**Work function and mean nearest-neighbour distance of films that contain zirconium**

This table lists the work function and mean nearest-neighbour distance of 16 films that contain zirconium, calculated with PBEsol in VASP 6.6.1.

| crystal | crystal structure | film | work function (eV) | mean nearest-neighbour distance (Å) |
|---|---|---|---|---|
| ZrHfO4(100) | Cmmm | 3.4 Å | 5.894 | 2.042 |
| ZrHfAs4(100) | Pmn2_1 | 7.3 Å | 4.522 | 2.633 |
| ZrSO(100) | – | 7 Å, S at the surface | 4.391 | 2.175 |
| ZrHfIn2(010) | P2_1/m | 4.1 Å | 4.092 | 2.875 |
| ZrHfC2(10-10) | R-3m | 4.7 Å | 3.902 | 2.149 |
| ZrHf2C3(10-10) | P-3m1 | 11.3 Å | 3.871 | 2.208 |
| Zr3TiZnPt(100) | – | 11 Å, Ti at the surface | 3.845 | 2.697 |
| YZrPt2(010) | Amm2 | 5.3 Å | 3.824 | 2.734 |
| ZrTiSi4(110) | F222 | 4.2 Å | 3.596 | 2.461 |
| ZrTa2W3Si3(010) | – | 9 Å, Zr at the surface | 3.483 | 2.537 |
| ZrTiSi2(010) | – | 8 Å, Zr at the surface | 3.373 | 2.629 |
| ZrTi4N5(001) | Immm | 22.8 Å | 3.036 | 2.080 |
| ZrN(110) | rock salt | 6.4 Å | 3.023 | 2.167 |
| Zr5HfN6(010) | C2/m | 14.5 Å | 2.865 | 2.209 |
| ZrHfN2(010) | Pmmn | 4.5 Å | 2.835 | 2.182 |
| BaLu2Zr(11-20) | P-6m2 | 5.2 Å | 2.599 | 3.240 |

Within the table, the work function is largest for ZrHfO4(100), at 5.894 eV, and smallest for BaLu2Zr(11-20), at 2.599 eV. These data do not suggest a clear dependence of the mean nearest-neighbour distance on the work function.

Although their work function is almost equal, 3.871 eV for ZrHf2C3(10-10) and 3.824 eV for YZrPt2(010), the mean nearest-neighbour distance differs markedly: 2.208 Å against 2.734 Å. For the 4 crystals that contain nitrogen, the work function averages 2.940 eV. The other crystals average 3.949 eV.